**Table of gap between filled and empty levels and maximum atomic spin moment for oxygen-doped crystals**

GPAW 26.7.0 was used with HSE06@PBE for all entries. The table holds gap between filled and empty levels and maximum atomic spin moment. It covers 9 oxygen-doped crystals. Before these calculations, the structures were relaxed. The method for that step was PBEsol.

\begin{tabular}{lrrrr}
\hline
crystal & crystal structure & defect & gap between filled and empty levels (eV) & max. spin moment of an atom (μB) \\
\hline
CsHClF & Ima2 & O-doped, cell of 32 atoms & 3.610 & 0.442 \\
AlTlF4 & I4/mcm & O-doped, cell of 24 atoms & 1.487 & 0.283 \\
Si5GeN8 & I-4 & O-doped, cell of 28 atoms & 1.179 & 0.228 \\
B3P2N & Cmc2\_1 & O-doped, cell of 48 atoms & 0.869 & 0.107 \\
B3PC6N2 & P1 & O-doped, cell of 48 atoms & 1.224 & 0.200 \\
LiF & wurtzite & O-doped, cell of 36 atoms & 3.763 & 0.496 \\
B3PN2 & Cm & O-doped, cell of 36 atoms & 1.345 & 0.136 \\
BN & Cmc2\_1 & O-doped, +1.6\% biaxial strain in the (11-20) plane, cell of 32 atoms & 1.398 & 0.168 \\
MgF2 & P4\_2/mnm & O-doped, −1\% biaxial strain in the (001) plane, cell of 24 atoms & 4.310 & 0.510 \\
\hline
\end{tabular}

There is a trend here. Where the gap between filled and empty levels is larger, the maximum atomic spin moment is mostly larger as well. Not every pair fits. O-doped B3PN2 has the larger gap between filled and empty levels, 1.345 eV compared with 1.179 eV for O-doped Si5GeN8. Its maximum atomic spin moment, 0.136 μB, is smaller than the 0.228 μB of O-doped Si5GeN8. Among these crystals, O-doped MgF2 has the largest maximum atomic spin moment. O-doped B3P2N has the smallest one.